### The effective hole mass and band gap of crystals that contain iodine

Calculations with vdW-DF-C09 in SIESTA 5.4.2 give the effective hole mass and band gap for each of the 7 crystals that contain iodine in the table. The structures used here come from an earlier relaxation with PBEsol.

| crystal | structure | hole mass (mₑ) | band gap (eV) |
|---|---|---|---|
| Cs3RbBa4I12 | Pm | 1.060 | 4.0 |
| CsRbBa2I6 | Pmn2_1 | 1.003 | 3.9 |
| CsRb3Ba4I12 | Pm | 0.975 | 3.9 |
| RbBaI3 | Pnma | 0.943 | 3.9 |
| Rb2SnPbIBr5 | Pmmm | 0.077 | 0.7 |
| K2SnPbIBr5 | Pmmm | 0.074 | 0.6 |
| Tl2SnPbIBr5 | Pmmm | 0.065 | 0.5 |

With 1.060 mₑ, the effective hole mass of Cs3RbBa4I12 is the largest in the table. The effective hole mass of Tl2SnPbIBr5, 0.065 mₑ, is the smallest. There is a general trend in the table. When the effective hole mass is larger, the band gap is in most cases larger as well.